In the table below are the minimum direct gaps of 9 crystals of space group F-43m. These values were not taken from elsewhere but calculated by us with HSE06 in VASP 6.6.1. The structures used here were relaxed beforehand with PBEsol. The mean atomic mass in the table is not a result of the calculations but follows directly from the formula.

```
crystal	mean atomic mass (u)	minimum direct gap (eV)
MgHfTiPbO6	55.4	3.1
KCaHfNbO6	44.7	3.9
MgSc4CdO8	31.8	5.3
NaCaHfNbO6	43.0	3.9
SrZrTiPbO6	53.0	4.0
CsCaHfNbO6	54.0	3.8
HgSO4	49.4	3.9
RbCaHfNbO6	49.3	3.9
CaSO4	22.7	6.6
```

Among these crystals, CaSO4 has the largest minimum direct gap, at 6.6 eV, while MgHfTiPbO6 has the smallest, at 3.1 eV. There is a general tendency for the mean atomic mass to be lower where the minimum direct gap is larger, even if not every crystal follows it. Against this trend, SrZrTiPbO6 combines a larger minimum direct gap than KCaHfNbO6 (4.0 eV versus 3.9 eV) with a mean atomic mass that is higher (53.0 u versus 44.7 u). The mean minimum direct gap of the 5 crystals that contain hafnium is 3.7 eV. The crystals that remain have a mean minimum direct gap of 5.0 eV.